Calculated effective electron mass and band gap for crystals of space group P-3m1

This table gives calculated values of the effective electron mass and band gap for 11 crystals of space group P-3m1, obtained with r2SCAN in the unnamed code.

```
crystal	electron mass (mₑ)	band gap (eV)
Zr3SnPb2O9	0.321	2.644
Zr2GeO6	1.349	2.694
Cs3Sr2PbCl9	0.759	4.978
LaSc2BiO6	0.539	1.807
Mg2PbSe2S	0.359	1.390
CaCu2Se2	0.146	1.174
Ba3Zr2HfO9	0.513	3.861
GaInN2	0.106	0.795
InAlN2	0.206	1.512
SrCa3Nb2O9	0.741	3.488
ScGa2InS6	0.125	0.370
```

With some exceptions, the crystals with larger band gaps are also those with larger effective electron masses. Compare Ba3Zr2HfO9 (band gap 3.861 eV, effective electron mass 0.513 mₑ) with Zr2GeO6 (band gap 2.694 eV, effective electron mass 1.349 mₑ). The band gap is larger for Ba3Zr2HfO9, but the effective electron mass is smaller, contrary to the tendency. Of the crystals in the table, 3 contain indium. Their mean effective electron mass is 0.146 mₑ, against 0.591 mₑ for the remaining crystals. No crystal in the table exceeds the effective electron mass of Zr2GeO6, which is 1.349 mₑ, and none falls below that of GaInN2, which is 0.106 mₑ. Although the band gap of Zr3SnPb2O9 (2.644 eV) is close to that of Zr2GeO6 (2.694 eV), the effective electron mass of Zr3SnPb2O9 is 0.321 mₑ, clearly different from the 1.349 mₑ of Zr2GeO6.